This table covers 15 crystals of space group Cmmm. For each crystal it gives the entropy at 298 K, Poisson's ratio and bulk modulus. The values come from calculations with r2SCAN, run in VASP.

\begin{tabular}{lrrr}
\hline
crystal & entropy at 298 K (J/(K·mol of atoms)) & Poisson's ratio & bulk modulus (GPa) \\
\hline
Al3Pt5 & 35.4 & 0.3375 & 225 \\
TaMo & 32.6 & 0.3493 & 237 \\
Al3Pd5 & 32.1 & 0.3268 & 177 \\
NbMo & 29.5 & 0.3573 & 225 \\
VMo & 26.5 & 0.3617 & 234 \\
NbAl & 26.0 & 0.2925 & 154 \\
AlMo & 25.6 & 0.2972 & 191 \\
Al3Ni5 & 24.9 & 0.2992 & 187 \\
VAl & 22.2 & 0.2845 & 155 \\
Si2SnPbO8 & 15.0 & 0.2895 & 239 \\
HfSi2SnO8 & 14.0 & 0.2714 & 265 \\
Si2GeSnO8 & 11.8 & 0.2533 & 270 \\
Si3SnO8 & 10.6 & 0.2402 & 279 \\
TiSi3O8 & 9.9 & 0.2337 & 288 \\
Si3GeO8 & 9.0 & 0.2201 & 296 \\
\hline
\end{tabular}

The highest entropy at 298 K belongs to Al3Pt5. The lowest entropy at 298 K belongs to Si3GeO8. As a rule, a higher Poisson's ratio goes with a higher entropy at 298 K in this table. VMo and Al3Pt5 go against this tendency. The Poisson's ratio of VMo is higher, at 0.3617 against 0.3375. Yet its entropy at 298 K is lower, at 26.5 J/(K·mol of atoms) against 35.4 J/(K·mol of atoms). In the series Al3Ni5 24.9 J/(K·mol of atoms), Al3Pd5 32.1 J/(K·mol of atoms), Al3Pt5 35.4 J/(K·mol of atoms), one element is replaced by the next one down its group. The entropy at 298 K increases with each step.